Calculated formation energy and Debye temperature of crystals of three elements

Using UPET 0.3.1 with PET-OMat-S, the formation energy and Debye temperature were calculated for each of 11 crystals of three elements, and the table records the results.

```
crystal    structure  formation energy (eV/atom)  elastic Debye temperature (K)
MgSn3S4        Pm-3m                       -0.59                            293
Ni3Au2Sn2         Cm                       -0.10                            203
Nb4Cr2C3       P-3m1                       -0.29                            476
TiNbCu        P4/nmm                       -0.08                            297
Li4SeS          R-3m                       -1.31                            444
Rb3GaP2         C2/c                       -0.37                            123
WMo2Si6         C222                       -0.39                            584
ZnFe3C         Pm-3m                       -0.02                            506
Al3Ni2Ru        Cmmm                       -0.68                            499
FeCoNi2         Cmmm                       -0.04                            468
CoNi6Pt       P4/mmm                       -0.03                            424
```

At one end of the range stood ZnFe3C, with a formation energy of -0.02 eV/atom, the highest formation energy in the table. At the other end stood Li4SeS, with -1.31 eV/atom. Sorting the crystals by formation energy left their Debye temperature values in no recognisable order.